Worked example: minimum direct gap and mean nearest-neighbour distance of elemental crystals

The table below lists the calculated minimum direct gap and mean nearest-neighbour distance of 8 elemental crystals, obtained with rev-vdW-DF2 in VASP.

```
crystal        minimum direct gap (eV)  mean nearest-neighbour distance (Å)
H (P6_3/mmc)                      8.54                               0.7506
Ge (P4_32_12)                     0.22                               2.5280
C (diamond)                       5.62                               1.5452
H (Cmce)                          9.73                               0.7511
Se (R-3)                          0.99                               2.4454
Se (P2_1/c)                       1.01                               2.3773
Si (diamond)                      2.59                               2.3621
N (P4_2/mnm)                      6.90                               1.1108
```

The minimum direct gap ranges from 0.22 eV for Ge up to 9.73 eV for H (Cmce). Mean nearest-neighbour distance and minimum direct gap tend to move in opposite directions here, a larger mean nearest-neighbour distance mostly coming with a smaller minimum direct gap. Against the tendency, H (Cmce) combines a larger mean nearest-neighbour distance than H (P6_3/mmc) (0.7511 Å against 0.7506 Å) with a minimum direct gap that is larger (9.73 eV against 8.54 eV).